Below are the volume per atom and shear modulus of 9 crystals of space group Cm. These were computed, not measured. We used MACE-MPA-0 as run in MACE 0.3.16.

```json
[
  {"crystal": "Co5Cu", "volume per atom (Å³)": 11.074, "shear modulus (GPa)": 82},
  {"crystal": "GdGa2InO6", "volume per atom (Å³)": 12.998, "shear modulus (GPa)": 46},
  {"crystal": "ZrSi3Ge2C2", "volume per atom (Å³)": 15.024, "shear modulus (GPa)": 39},
  {"crystal": "HfFe5Ge2Sn2", "volume per atom (Å³)": 16.177, "shear modulus (GPa)": 39},
  {"crystal": "Al2Ga4SbPN4", "volume per atom (Å³)": 16.372, "shear modulus (GPa)": 29},
  {"crystal": "TaNb3As6P2", "volume per atom (Å³)": 17.621, "shear modulus (GPa)": 76},
  {"crystal": "Al4SbAsP2", "volume per atom (Å³)": 23.208, "shear modulus (GPa)": 34},
  {"crystal": "Al2GaSb3As4P2", "volume per atom (Å³)": 24.584, "shear modulus (GPa)": 21},
  {"crystal": "GaIn4Sb2As3", "volume per atom (Å³)": 30.988, "shear modulus (GPa)": 20}
]
```

The largest volume per atom belonged to GaIn4Sb2As3. It came to 30.988 Å³. The smallest belonged to Co5Cu, at 11.074 Å³. Volume per atom and shear modulus tended to move in opposite directions. A larger volume per atom usually came with a lower shear modulus. The tendency failed for TaNb3As6P2 and ZrSi3Ge2C2. TaNb3As6P2 had a larger volume per atom (17.621 Å³ against 15.024 Å³). But its shear modulus of 76 GPa was higher than the 39 GPa of ZrSi3Ge2C2. Among the crystals that contain arsenic, 4 in all, the volume per atom averaged 24.100 Å³. The remaining crystals averaged 14.329 Å³.